We calculated the band gaps of 11 crystals of space group P-43m with HSE06, using VASP, and collected the results in this table. For the structures, we relied on a prior relaxation with LDA. Unlike the other columns, the mean atomic mass is simply worked out from each formula.

| crystal | mean atomic mass (u) | band gap (eV) |
|---|---|---|
| GaIn3Sb4 | 113 | 0.7 |
| Sn3As4 | 94 | 1.0 |
| GaIn3As4 | 89 | 0.8 |
| Ca4SiI3Br | 72 | 1.2 |
| GaIn3P4 | 67 | 1.9 |
| In4PN3 | 67 | 0.0 |
| Ca4SiBr4 | 56 | 1.1 |
| Si3As4 | 55 | 0.8 |
| Al4As3P | 45 | 2.0 |
| Al4AsP3 | 34 | 1.9 |
| GaAl3N4 | 26 | 4.7 |

Among these, GaAl3N4 has the largest band gap (4.7 eV) and In4PN3 has the smallest band gap (0.0 eV). Crystals with a larger band gap tend to have a lower mean atomic mass. Sn3As4 and In4PN3 go against the trend. With 1.0 eV against 0.0 eV, Sn3As4 has the larger band gap, yet its mean atomic mass of 94 u is higher than the 67 u of In4PN3. A further case is Ca4SiI3Br compared with Si3As4. With 1.2 eV against 0.8 eV, the band gap of Ca4SiI3Br is larger, yet its mean atomic mass is higher: 72 u for Ca4SiI3Br and 55 u for Si3As4. The series GaIn3P4 1.9 eV, GaIn3As4 0.8 eV, GaIn3Sb4 0.7 eV swaps one element for the next one down its group, and each time the band gap goes down. For the 3 crystals that contain aluminium, the mean band gap comes to 2.9 eV. The remaining crystals average 0.9 eV.